### Fermi velocity and formation energy of crystals that contain tantalum

The table lists Fermi velocity and formation energy for 7 crystals that contain tantalum. All values were calculated at the PBEsol level with SIESTA.

| crystal | structure | mean Fermi velocity (×10⁵ m/s) | formation energy (eV/atom) |
|---|---|---|---|
| TaVP2 | Imm2 | 2.633 | −0.95 |
| TaGaCu2 | Heusler | 3.941 | 0.08 |
| TaNbMo2 | C2/m | 6.735 | −0.09 |
| TaNbW2 | P4mm | 7.285 | −0.07 |
| TaP | rock salt | 7.470 | −0.51 |
| ZrTaC2 | P4/mmm | 7.475 | −0.85 |
| TaMo2 | I4/mmm | 8.029 | −0.17 |

Knowing the Fermi velocity tells little about the formation energy here. Of all entries, TaGaCu2 has the highest formation energy, 0.08 eV/atom. TaVP2 has the lowest one, −0.95 eV/atom.